With WC in SIESTA 5.4.2, we calculate the ionisation energy and electron affinity of 7 films that contain hafnium and list them below. PBE supplies the relaxed structures on which these calculations rest.

| crystal | crystal structure | film | ionisation energy (eV) | electron affinity (eV) |
|---|---|---|---|---|
| HfTiO4(010) | P2_1/m | 7.3 Å | 7.3 | 3.954 |
| ZrHfO4(100) | P2_1 | 5.1 Å | 7.2 | 3.794 |
| HfO2(100) | P4_2/nmc | 14.4 Å | 5.7 | 2.006 |
| HfSnS4(110) | I4_1/a | 6.6 Å | 5.4 | 5.349 |
| HfReTe2S2(110) | Imm2 | 5.3 Å | 5.0 | 4.582 |
| HfTiNi2Sn2(110) | Pmn2_1 | 11.5 Å | 3.9 | 3.844 |
| HfSiC2(11-20) | R3m | 6.6 Å | 3.6 | 2.803 |

The electron affinity does not follow the ionisation energy in any clear way across these crystals.